**Maximum gap near the Fermi level and substitution energy of sulfur-doped crystals**

We report the maximum gap near the Fermi level and substitution energy of 12 sulfur-doped crystals, calculated at the PBE level with the unnamed code.

```
crystal       crystal structure                                                              defect  max. gap near the Fermi level (eV)  substitution energy (eV)
AuBr                       Fddd    S-doped, +2% biaxial strain in the (110) plane, cell of 32 atoms                                1.65                      0.90
MgZnSi2N4                  P2_1                                           S-doped, cell of 32 atoms                                2.91                      3.32
LiF                   rock salt                                           S-doped, cell of 54 atoms                                5.91                      7.40
AlN                 zinc blende                                           S-doped, cell of 54 atoms                                3.13                      3.30
BaIF                     P4/nmm                                           S-doped, cell of 24 atoms                                3.39                      2.16
CaTe                  rock salt                                           S-doped, cell of 32 atoms                                1.57                     -0.61
SrHBr                    P4/nmm                                           S-doped, cell of 48 atoms                                3.17                      2.33
NaSnP                    Cmc2_1  S-doped, +1% biaxial strain in the (10-10) plane, cell of 24 atoms                                0.34                     -0.43
MgZn2O3                    Pmm2                                           S-doped, cell of 48 atoms                                1.36                      2.52
BaSrCa2N2Cl2                R3m                                           S-doped, cell of 32 atoms                                1.85                      1.51
Mg2SiSnN4                   I-4                                           S-doped, cell of 40 atoms                                1.80                      1.67
SiO2                     P6_322                                           S-doped, cell of 36 atoms                                4.20                      4.26
```

The maximum gap near the Fermi level and the substitution energy broadly rise together: where the maximum gap near the Fermi level is larger, the substitution energy is mostly higher. Compare S-doped BaSrCa2N2Cl2 and S-doped MgZn2O3: the maximum gap near the Fermi level is larger for S-doped BaSrCa2N2Cl2 (1.85 eV against 1.36 eV), while the substitution energy of S-doped BaSrCa2N2Cl2 is lower (1.51 eV against 2.52 eV). S-doped LiF shows the highest substitution energy in the table, at 7.40 eV, while S-doped CaTe shows the lowest, at -0.61 eV.

All defects are treated as neutral, with energies given for exchange of atoms with the pure elements.